The table lists the Debye temperature and volume per atom of 19 crystals of space group Pm, calculated with PET-OMat-S in UPET 0.3.1.

```
crystal         elastic Debye temperature (K)  volume per atom (Å³)
Al3Ga2In3As6P2                          314.0                 24.96
Nb2PtIrW4                               332.3                 16.41
TiNiW2Ge8                               357.1                 16.31
ZrHf2N4                                 316.8                 16.13
Co3PtSi2Sn2                             326.0                 15.39
SiGeSn4N8                               366.9                 15.19
Pd3Pt2IrSi3                             281.9                 14.67
Ni3Ag3Mo2                               254.4                 14.59
ZrNi2IrSi4                              387.3                 14.30
Ni3Pt5Si3Ge                             220.6                 14.24
TiAl4CoNi2                              371.1                 14.21
CoPtIr2Si4                              386.9                 14.13
Ti4Ni4PtSi2Ge                           418.9                 13.86
Y2ScIn5N8                               495.7                 13.29
ZrHf2CN2                                530.1                 12.13
Co2Ni2SiGe                              445.4                 11.25
VCo8Si2Ge                               512.0                 11.01
CrW3CN3                                 526.5                  9.97
Fe2CoNiB4                               712.7                  7.89
```

The Debye temperature ranges from 220.6 K for Ni3Pt5Si3Ge to 712.7 K for Fe2CoNiB4. The data show a general trend of volume per atom falling with increasing Debye temperature. Compared with Ni3Pt5Si3Ge, TiNiW2Ge8 has a higher Debye temperature (357.1 K against 220.6 K), while its volume per atom is larger (16.31 Å³ against 14.24 Å³). A second exception is Nb2PtIrW4 against Ni3Ag3Mo2: the Debye temperature of Nb2PtIrW4 is higher (332.3 K against 254.4 K), yet its volume per atom is larger (16.41 Å³ against 14.59 Å³).